This table holds calculated effective electron mass and band gap for 7 crystals that contain rubidium. The calculations used PBEsol and were run in Quantum ESPRESSO 7.5. All structures had first been relaxed using PBE.

```
crystal      structure  electron mass (mₑ)  band gap (eV)
CsRbGeF6         F-43m                0.68            5.9
Cs2Rb2BrCl3       P4mm                0.35            4.4
Rb3BrCl2         P-3m1                0.36            4.3
CsRbICl           P4mm                0.39            4.0
RbAlO2          Pna2_1                0.38            3.6
CsRbLi4I6         C2/m                0.31            3.5
Rb2PtC2          P-3m1                0.29            1.1
```

The effective electron mass and the band gap tend to increase together in this table. Compare CsRbICl with Cs2Rb2BrCl3. The effective electron mass is 0.39 mₑ for CsRbICl and 0.35 mₑ for Cs2Rb2BrCl3. The band gap is 4.0 eV for CsRbICl and 4.4 eV for Cs2Rb2BrCl3, so CsRbICl has the smaller band gap despite its larger effective electron mass.